**Computed linear thermal expansion coefficient at 300 K, minimum optical phonon frequency, elastic constant C11 and elastic constant C33 for crystals of three elements**

For 16 crystals of three elements, the table gives the linear thermal expansion coefficient at 300 K, minimum optical phonon frequency, elastic constant C11 and elastic constant C33 as calculated with PBEsol in VASP.

| crystal | structure | linear thermal expansion at 300 K (×10⁻⁶/K) | min. optical phonon at Γ (cm⁻¹) | C11 (GPa) | C33 (GPa) |
|---|---|---|---|---|---|
| K2PdBr4 | P4/mmm | 47.4 | 47.66 | 27.36 | 20 |
| TlCu2S2 | I4/mmm | 27.7 | 36.10 | 97.77 | 68 |
| Sr2CaBi2 | P-3m1 | 18.4 | 54.48 | 48.47 | 43 |
| ZnNiAu2 | P4/mmm | 14.4 | 70.93 | 231.39 | 204 |
| WPbO4 | I4_1/a | 14.3 | 52.01 | 114.84 | 95 |
| LiTaO3 | R3c | 11.0 | 141.00 | 235.96 | 276 |
| BaRh2P2 | I4/mmm | 10.9 | 84.09 | 191.18 | 123 |
| NiRu2Mo | P-6m2 | 8.2 | 107.66 | 442.24 | 495 |
| CdHgO2 | R-3m | 7.9 | 84.57 | 98.81 | 276 |
| Ga3As2N | I-4m2 | 7.2 | 63.90 | 164.31 | 127 |
| NaPN2 | I-42d | 7.0 | 146.63 | 291.75 | 162 |
| BeHgS2 | R3m | 6.5 | 57.32 | 94.92 | 170 |
| HfTa3C4 | P4/mmm | 5.3 | 114.35 | 596.51 | 691 |
| In3As2P | I-4m2 | 4.9 | 48.46 | 102.20 | 83 |
| GeSnPb2 | P-4m2 | 4.1 | 20.50 | 62.36 | 52 |
| InCuO2 | P6_3/mmc | 3.7 | 36.92 | 178.85 | 337 |

In most cases, the crystal with the higher minimum optical phonon frequency also has the higher elastic constant C11. Compared with InCuO2, BeHgS2 has a higher minimum optical phonon frequency (57.32 cm⁻¹ against 36.92 cm⁻¹) but a lower elastic constant C11 (94.92 GPa against 178.85 GPa), contrary to the trend. NaPN2 has the highest minimum optical phonon frequency in the table (146.63 cm⁻¹), and GeSnPb2 has the lowest minimum optical phonon frequency (20.50 cm⁻¹).